The table below lists the formation energy and mean nearest-neighbour distance of 14 crystals that contain hafnium, calculated with PBEsol in GPAW.

| crystal | structure | formation energy (eV/atom) | mean nearest-neighbour distance (Å) |
|---|---|---|---|
| ZrHfO4 | P2_1/c | -3.4918 | 2.09 |
| BaCaHf2O6 | I-42m | -3.3672 | 2.19 |
| SrSc2HfO6 | P4/mmm | -2.9297 | 2.12 |
| Hf2TiN2O | I4/mmm | -2.0420 | 2.18 |
| Hf5TiC2N4 | P-3m1 | -1.5899 | 2.24 |
| HfTiCN | P3m1 | -1.2202 | 2.19 |
| HfNbC2 | P4/nmm | -0.8165 | 2.23 |
| Hf3Ti3Al2C4 | P-3m1 | -0.8009 | 2.29 |
| Hf4Ni4Ge3Sn | P-43m | -0.7517 | 2.52 |
| HfSi2 | Fddd | -0.6112 | 2.63 |
| HfTi5Si6 | Pmmm | -0.5858 | 2.62 |
| HfAl8Co4 | I4/mmm | -0.5017 | 2.51 |
| HfWC | P3m1 | -0.4503 | 2.17 |
| HfRuSi | half-Heusler | -0.4007 | 2.59 |

Reading down the formation energy column, the highest value is that of HfRuSi, -0.4007 eV/atom, and the lowest value is that of ZrHfO4, -3.4918 eV/atom. A larger mean nearest-neighbour distance mostly goes with a higher formation energy in this table.

The trend does not hold for every pair. Hf5TiC2N4 has the larger mean nearest-neighbour distance (2.24 Å against 2.17 Å), yet its formation energy is lower than that of HfWC (-1.5899 eV/atom against -0.4503 eV/atom). Averaged over the 4 crystals that contain oxygen, the formation energy is -2.9577 eV/atom, compared with -0.7729 eV/atom for the remaining crystals. Hf2TiN2O and HfWC have nearly the same mean nearest-neighbour distance, 2.18 Å and 2.17 Å, but clearly different formation energies: -2.0420 eV/atom and -0.4503 eV/atom.